### Results for indium-doped crystals: distance to the site's neighbours, substitution energy and change in volume per atom

For each of 13 indium-doped crystals, we calculated the distance to the site's neighbours, substitution energy and change in volume per atom with MACE-MPA-0, using MACE, and the results are collected in the table below.

| crystal | crystal structure | defect | mean distance to neighbours (Å) | substitution energy (eV) | change in volume (%) |
|---|---|---|---|---|---|
| Si3SnO8 | C2/m | In-doped, cell of 36 atoms | 2.0962 | 4.660 | 4.9 |
| CaSc2O4 | Cmcm | In-doped, cell of 42 atoms | 2.3529 | 4.322 | -0.2 |
| TaNbWSi6 | P2 | In-doped, cell of 36 atoms | 2.8798 | 2.291 | 1.6 |
| TiTaNbSi6 | P2 | In-doped, cell of 36 atoms | 2.7735 | 2.143 | 1.5 |
| Al2CuIr | Cmme | In-doped, +1.2% biaxial strain in the (010) plane, cell of 32 atoms | 2.7807 | 1.839 | 1.1 |
| AlFe3 | Fm-3m | In-doped, cell of 32 atoms | 2.5992 | 1.617 | 2.0 |
| GeSn3O8 | Immm | In-doped, cell of 24 atoms | 2.1423 | 1.478 | 0.6 |
| AlGaO3 | R3c | In-doped, cell of 40 atoms | 2.1575 | 1.343 | 1.9 |
| Al3Pt2 | P-3m1 | In-doped, cell of 30 atoms | 2.8968 | 1.156 | 1.4 |
| Si7Sn | P-43m | In-doped, cell of 32 atoms | 2.5463 | 0.451 | 0.1 |
| NaCdP | P6_3mc | In-doped, cell of 24 atoms | 2.6792 | 0.180 | -1.9 |
| ZnSnSb2 | I-42d | In-doped, cell of 32 atoms | 2.8444 | -0.084 | 0.1 |
| CoCl2 | I-42d | In-doped, cell of 30 atoms | 2.4346 | -1.194 | 2.3 |

Of all the crystals in the table, In-doped Si3SnO8 has the largest change in volume per atom, at 4.9 %, and In-doped NaCdP the smallest change in volume per atom, at -1.9 %. If you compare the substitution energy with the change in volume per atom crystal by crystal, no clear trend appears.